The table below gives the mean nearest-neighbour distance, Fermi velocity and density of 10 crystals of space group R3m, calculated with PBEsol in VASP 6.6.1. One column is not a result of the calculations at all: the mean atomic mass is given by the formula.

| crystal | mean nearest-neighbour distance (Å) | mean Fermi velocity (×10⁵ m/s) | density (g/cm³) | mean atomic mass (u) |
|---|---|---|---|---|
| BSbN2 | 1.7279 | 5.0 | 6.33 | 40.1 |
| Fe2NF | 1.8512 | 1.8 | 5.59 | 36.2 |
| CoHgO2 | 1.9158 | 1.9 | 8.92 | 72.9 |
| NbSnC2 | 2.0993 | 4.4 | 6.51 | 58.9 |
| LiMoSO | 2.1342 | 4.7 | 5.33 | 37.7 |
| HfVCN | 2.1361 | 4.1 | 10.40 | 63.9 |
| HfMoCN | 2.1823 | 5.4 | 11.48 | 75.1 |
| Ni2AsI | 2.2982 | 4.0 | 6.52 | 79.8 |
| ZnIrAs2 | 2.3721 | 5.7 | 7.97 | 101.9 |
| KTiPBr | 2.7083 | 1.0 | 3.50 | 49.5 |

You will see that density and mean atomic mass tend to rise together: where the density is higher, the mean atomic mass is mostly higher as well. The tendency does not hold everywhere. Take HfVCN and Ni2AsI: HfVCN has the higher density, 10.40 g/cm³ against 6.52 g/cm³, but its mean atomic mass of 63.9 u is lower than the 79.8 u of Ni2AsI. For Ni2AsI the atoms are heavier than for HfVCN, but they also take up more room, 20.3 Å³ per atom against 10.2 Å³. Because density is mean atomic mass over volume per atom, the larger volume explains why Ni2AsI is the less dense of the two. The density runs from 3.50 g/cm³ for KTiPBr up to 11.48 g/cm³ for HfMoCN. It is worth remembering that these calculations do not settle whether the crystals can be made. Several of them may exist only on paper.